Calculated lattice parameter a, elastic constant C44, bulk modulus and shear modulus for crystals of the Cu3Au type

This table lists the lattice parameter a, elastic constant C44, bulk modulus and shear modulus of 8 crystals of the Cu3Au type. All values were calculated with PW91 in GPAW.

| crystal | a (Å) | C44 (GPa) | bulk modulus (GPa) | shear modulus (GPa) |
|---|---|---|---|---|
| YPb3 | 4.88 | 18.1 | 50.24 | 9.30 |
| LiAl3 | 4.04 | 36.8 | 62.29 | 39.49 |
| Al3Rh | 3.88 | 36.9 | 134.00 | 41.32 |
| LuAl3 | 4.19 | 61.9 | 78.77 | 61.19 |
| ScAl3 | 4.11 | 66.2 | 85.16 | 65.94 |
| YPt3 | 4.12 | 87.2 | 169.62 | 70.83 |
| NiMo3 | 3.87 | 133.6 | 239.78 | 78.68 |
| PtMo3 | 3.97 | 169.0 | 259.92 | 114.89 |

The elastic constant C44 spans a range from 18.1 GPa for YPb3 to 169.0 GPa for PtMo3. Here the elastic constant C44 and the shear modulus put the crystals in exactly the same order. Among the crystals that contain aluminium, 4 in all, the mean elastic constant C44 is 50.5 GPa. Among the others it is 102.0 GPa.